# Crystals that contain lanthanum: volume per atom and maximum atomic spin moment

Calculated values of volume per atom and maximum atomic spin moment for 10 crystals that contain lanthanum follow. Method: PBE. Program: VASP 6.6.1. Unlike the other columns, the mean atomic mass follows directly from the formula.

| crystal | mean atomic mass (u) | volume per atom (Å³) | max. spin moment of an atom (μB) |
|---|---|---|---|
| LaGa4Co (Pmma) | 79.5 | 18.3 | 0.00 |
| La5Ga2Co3 (I2_13) | 101.1 | 23.3 | 0.00 |
| La2Co3Ni9P7 (P-6) | 57.1 | 12.9 | 0.00 |
| La3Ga7Fe2 (Cmmm) | 84.7 | 21.2 | 1.92 |
| La4CrIn (F-43m) | 120.4 | 31.2 | 2.99 |
| LaMgCr5 (Pnma) | 60.5 | 17.5 | 2.01 |
| LaCoNiGe2 (P4/nmm) | 80.4 | 17.5 | 0.61 |
| La3Fe7Pt2 (R-3m) | 99.8 | 17.3 | 2.38 |
| La12MgFe6 (Immm) | 106.6 | 28.3 | 1.50 |
| LaYCr2O6 (P4/mmm) | 42.8 | 11.5 | 2.64 |

Similar mean atomic mass, different maximum atomic spin moment: La5Ga2Co3 with 101.1 u and 0.00 μB, La3Fe7Pt2 with 99.8 u and 2.38 μB. In this set, the mean atomic mass is no guide to the maximum atomic spin moment. The mean maximum atomic spin moment is 0.15 μB among the 4 crystals that contain cobalt and 2.24 μB among the others.